Worked example: mean nearest-neighbour distance, density, elastic constant C33 and Debye temperature for crystals that contain copper

The mean nearest-neighbour distance, density, elastic constant C33 and Debye temperature of 13 crystals that contain copper are given below. These values come from calculations with PET-OMat-S in UPET.

```
crystal            mean nearest-neighbour distance (Å)  density (g/cm³)  C33 (GPa)  elastic Debye temperature (K)
Cr2Cu2C (P4/mmm)                                 2.101             6.89      363.4                         507.55
Co3Cu (P-3m1)                                    2.459             9.03      310.2                         435.75
NiCu2Ir (P3m1)                                   2.546            12.51      295.5                         355.63
CoCu4O5 (P3m1)                                   1.957             5.59      214.7                         275.66
Ti2CuMo (P4/mmm)                                 2.700             6.94      206.3                         312.62
AlCu3Ag (R3m)                                    2.592             7.82      198.3                         297.31
AlCu2Mo (P4/mmm)                                 2.571             7.79      183.8                         429.93
Al4CuRu (R-3m)                                   2.522             4.54      163.4                         343.18
VCu8 (I4/mmm)                                    2.560             8.49      159.7                         328.38
Ti3Cu2Mo (P4/mmm)                                2.672             6.75      159.1                         324.42
Cu2AuSn3 (P-3m1)                                 2.673             9.05      121.6                         203.11
ZnCu2SiSe4 (I-4)                                 2.379             5.11       86.8                         284.78
In4CuPd (I422)                                   2.826             8.46       85.1                         153.19
```

Of all the crystals, Cr2Cu2C has the highest elastic constant C33, with 363.4 GPa. At the other end stands In4CuPd, with 85.1 GPa. The Debye temperature and the elastic constant C33 go roughly hand in hand here. A higher Debye temperature generally comes with a higher elastic constant C33. An example against the trend is VCu8 compared with CoCu4O5. With 328.38 K against 275.66 K, VCu8 has the higher Debye temperature. Its elastic constant C33, however, is lower: 159.7 GPa against 214.7 GPa. The Debye temperature hardly separates Co3Cu from AlCu2Mo: 435.75 K against 429.93 K. The elastic constant C33 separates them clearly: 310.2 GPa against 183.8 GPa.